For 15 crystals that contain oxygen, the refractive index at 589 nm and minimum direct gap given below were calculated with TASK, using VASP 6.6.1. These calculations used structures relaxed in advance with r2SCAN.

```
crystal           structure  refractive index at 589 nm  minimum direct gap (eV)
W3MoO12                I4mm                        2.85                    1.037
LaSeO                  Cmce                        2.66                    2.123
PbTiO3     cubic perovskite                        2.68                    2.424
Ba2HfTiO6            P4/mmm                        2.19                    2.842
LaSO                   Cmce                        2.25                    2.882
TiO2                   Pbca                        2.52                    3.158
Ti3Bi4O12            I4/mmm                        2.53                    3.170
ZrSnPb2O6            P4/mmm                        2.25                    3.894
HfSnPb2O6            P4/mmm                        2.22                    3.978
Ta2ZnO6            P4_2/mnm                        2.18                    4.012
Ba2ZrHfO6            P4/mmm                        1.98                    4.743
LaAlO3                 R-3c                        1.98                    5.260
La2ScAlO6               R-3                        2.03                    5.601
La2AlGaO6               R-3                        1.99                    5.666
La2AlInO6               R-3                        1.97                    5.889
```

Of the crystals listed, W3MoO12 has the highest refractive index at 589 nm (2.85) and La2AlInO6 the lowest (1.97). In general, the refractive index at 589 nm is lower where the minimum direct gap is larger. Ti3Bi4O12 departs from this tendency: its minimum direct gap is larger than that of Ba2HfTiO6 (3.170 eV against 2.842 eV), yet its refractive index at 589 nm is higher (2.53 against 2.19). The mean refractive index at 589 nm is 1.99 for the 4 crystals that contain aluminium and 2.39 for the rest.